Calculated surface energy and minimum direct gap for films with (110) faces

Below are 9 films with (110) faces with their surface energy and minimum direct gap, each calculated with HSE06 using the unnamed code.

| crystal | crystal structure | film | surface energy (J/m²) | minimum direct gap (eV) |
|---|---|---|---|---|
| HfO2(110) | Pca2_1 | 7.2 Å | 1.575 | 5.33 |
| SiO2(110) | rutile | 8.9 Å | 1.383 | 5.63 |
| SrGeF6(110) | Fm-3m | 8.9 Å | 0.567 | 6.74 |
| ZnMoO4(110) | P2/c | 3.6 Å | 0.428 | 4.91 |
| ZnCN2(110) | I-42d | 15.5 Å | 0.341 | 4.77 |
| CuBSe2(110) | I-42d | 5.6 Å | 0.266 | 1.94 |
| MgHgTe2(110) | I-42d | 13.7 Å | 0.230 | 2.01 |
| HgZnTe2(110) | I-42d | 11.1 Å | 0.200 | 1.69 |
| Bi2SeO6(110) | Ccce | 10.7 Å | 0.102 | 4.11 |

HfO2(110) has the highest surface energy in the table (1.575 J/m²), and Bi2SeO6(110) has the lowest (0.102 J/m²). Crystals with a higher surface energy mostly have a larger minimum direct gap.

One exception: HfO2(110) has a higher surface energy than SrGeF6(110) (1.575 J/m² against 0.567 J/m²), while its minimum direct gap is smaller (5.33 eV against 6.74 eV). CuBSe2(110) and Bi2SeO6(110) also deviate. The surface energy of CuBSe2(110) is higher (0.266 J/m² against 0.102 J/m²), but its minimum direct gap, 1.94 eV, is smaller than the 4.11 eV of Bi2SeO6(110). Mean surface energy: 0.872 J/m² for the 4 crystals that contain oxygen, 0.321 J/m² for the rest.